## Calculated density of states near the Fermi level, maximum atomic spin moment and degree of spin polarisation near the Fermi level of crystals that contain aluminium

For a first look at crystals that contain aluminium, the table shows the density of states near the Fermi level, maximum atomic spin moment and degree of spin polarisation near the Fermi level of 15 of them, as calculated with PBE in FLEUR. Before these calculations, the crystal structures had been relaxed with a different method, PBEsol. You do not need a calculation for the mean atomic mass: it comes straight from the formula.

```
crystal      structure  DOS within 0.2 eV of the Fermi level (states/eV per atom)  max. spin moment of an atom (μB)  mean atomic mass (u)  degree of spin polarisation (%)
Al3CoNiIr         P3m1                                                      0.615                             0.361                 65.13                              7.9
Al4Co2NiIr        Pmm2                                                      0.485                             0.458                 59.59                             12.6
Mn2AlB2           Cmmm                                                      0.537                             0.298                 31.70                             15.6
AlCo2Rh           R-3m                                                      1.280                             1.073                 61.94                             18.6
AlCoNiRu         F-43m                                                      0.954                             1.027                 61.42                             21.0
AlCo                Cm                                                      0.827                             0.553                 42.96                             24.4
CrAl2FeGe2       P-4m2                                                      0.417                             1.741                 51.18                             28.3
Al3Mo       Cu3Au type                                                      0.749                             0.700                 44.22                             37.2
AlNi3       Cu3Au type                                                      0.869                             0.246                 50.77                             38.7
Mn3AlC           Pm-3m                                                      0.711                             1.208                 40.76                             39.6
Mn3Al           I4/mmm                                                      0.948                             2.473                 47.95                             48.8
AlCoNi            I4mm                                                      1.377                             0.706                 48.20                             58.6
AlCo2Ni           C2/m                                                      1.264                             1.294                 50.89                             59.8
Sr2MnAlO6       P4/mmm                                                      0.555                             2.038                 35.32                             62.5
ErAl2Ge2         P-3m1                                                      3.405                             2.377                 73.30                             94.9
```

There is a tendency here: a higher degree of spin polarisation near the Fermi level usually goes along with a larger maximum atomic spin moment. The trend is not followed by AlNi3 and AlCo2Rh. The degree of spin polarisation near the Fermi level of AlNi3 is higher (38.7 %, against 18.6 % for AlCo2Rh), while the maximum atomic spin moment of AlNi3, at 0.246 μB, is smaller than the 1.073 μB of AlCo2Rh. The highest degree of spin polarisation near the Fermi level belongs to ErAl2Ge2 (94.9 %), and the lowest to Al3CoNiIr (7.9 %).

A word of caution: whether all of these crystals can be made is not something these calculations can show. Some of them are only on paper.